## Maximum zone-centre phonon frequency without LO shift and minimum optical phonon frequency for crystals of space group I-4m2 that contain selenium

Calculated values of maximum zone-centre phonon frequency without LO shift and minimum optical phonon frequency for 18 crystals of space group I-4m2 that contain selenium follow. Method: PET-OMat-S. Program: UPET.

| crystal | max. phonon at Γ, no LO shift (cm⁻¹) | min. optical phonon at Γ (cm⁻¹) |
|---|---|---|
| SnBi2Se4 | 135.5 | -79 |
| GeSb2Se4 | 138.2 | -132 |
| SnAs2Se4 | 152.5 | -148 |
| GaGeBiSe4 | 169.7 | -119 |
| Ga2GeTe2Se2 | 182.8 | -110 |
| Bi2AsSeCl | 205.7 | -81 |
| GaInGeSe4 | 210.3 | -109 |
| Hg5TeSe2S2 | 224.3 | 16 |
| Hg3SeS2 | 236.9 | 24 |
| ScGaGeSe4 | 243.8 | -62 |
| ScInGeSe4 | 247.0 | -67 |
| ScGeSbSe4 | 249.3 | -123 |
| Cd5TeSe2S2 | 251.3 | 31 |
| Zn2HgSe2S | 263.5 | 33 |
| Zn2PbSeS2 | 276.2 | 40 |
| Zn3Se2S | 281.5 | 66 |
| Zn5TeSe2S2 | 289.4 | 47 |
| MgZn2Se2S | 330.1 | 65 |

Of all entries, Zn3Se2S shows the highest minimum optical phonon frequency (66 cm⁻¹) and SnAs2Se4 the lowest minimum optical phonon frequency (-148 cm⁻¹). Where the maximum zone-centre phonon frequency without LO shift is higher, the minimum optical phonon frequency is usually higher too. ScGeSbSe4 runs against this: its maximum zone-centre phonon frequency without LO shift is higher than that of SnBi2Se4 (249.3 cm⁻¹ against 135.5 cm⁻¹), yet its minimum optical phonon frequency is lower (-123 cm⁻¹ against -79 cm⁻¹). Negative entries in the phonon table denote imaginary frequencies. A structure with such a mode is not stable in this form. Calculations of this kind say nothing about synthesis. Some of the crystals listed exist only on paper.